For 8 crystals that contain barium, the maximum atomic spin moments were calculated in SIESTA at the vdW-DF-cx level and are listed in the table. Only the mean atomic mass is not a calculated value. It is derived from the formula.

```
crystal       structure  mean atomic mass (u)  max. spin moment of an atom (μB)
Ba2MnWO6          Fm-3m                  60.9                               4.4
Ba2MnMoO6         Fm-3m                  52.2                               3.5
Ba3CdFe2O6         C2/m                  61.0                               2.9
Ba2SrCdFe2O6       C2/m                  56.9                               2.9
BaSr2CdFe2O6         Cm                  52.7                               2.8
Ba2LaRuO6           P-1                  61.1                               1.9
Ba2LaRuO6           R-3                  61.1                               1.9
Ba2LaRuO6          C2/m                  61.1                               1.9
```

Among the 3 crystals that contain lanthanum, the maximum atomic spin moment averages 1.9 μB. The other crystals average 3.3 μB. The mean atomic mass mostly runs against the maximum atomic spin moment. A crystal whose maximum atomic spin moment is larger usually has a lower mean atomic mass. Ba2MnWO6 goes against this tendency. Its maximum atomic spin moment is larger than that of BaSr2CdFe2O6 (4.4 μB against 2.8 μB), yet its mean atomic mass is higher (60.9 u against 52.7 u).